### Crystals of space group Cmm2: calculated volume per atom and Poisson's ratio

For 9 crystals of space group Cmm2, the volume per atom and Poisson's ratio given below were calculated with r2SCAN using the unnamed code. The mean atomic mass was obtained from the chemical formula rather than from the calculations.

| crystal | mean atomic mass (u) | volume per atom (Å³) | Poisson's ratio |
|---|---|---|---|
| TiTaW2 | 149 | 16.6 | 0.3681 |
| BaZrAg2Te4 | 119 | 35.2 | 0.2988 |
| GaIn3Sb2P2 | 90 | 28.7 | 0.2758 |
| Ga2In2SbP3 | 73 | 25.0 | 0.2636 |
| MgCd3Se2S2 | 73 | 26.4 | 0.3626 |
| Ga2In2AsP3 | 67 | 23.5 | 0.2620 |
| Mg2BiSb3O12 | 45 | 11.6 | 0.2665 |
| SiGeSn2O8 | 39 | 10.2 | 0.2674 |
| Mg2Sb3AsO12 | 38 | 10.7 | 0.2540 |

A higher Poisson's ratio tends to go with a higher mean atomic mass in this table. For SiGeSn2O8 and Ga2In2SbP3, the Poisson's ratio is 0.2674 and 0.2636, and the mean atomic mass is 39 u and 73 u. Here the crystal with the higher Poisson's ratio has the lower mean atomic mass, against the tendency. The Poisson's ratio ranges from 0.2540 for Mg2Sb3AsO12 to 0.3681 for TiTaW2. Not all of these crystals have been made, and calculations like these cannot show whether they can be.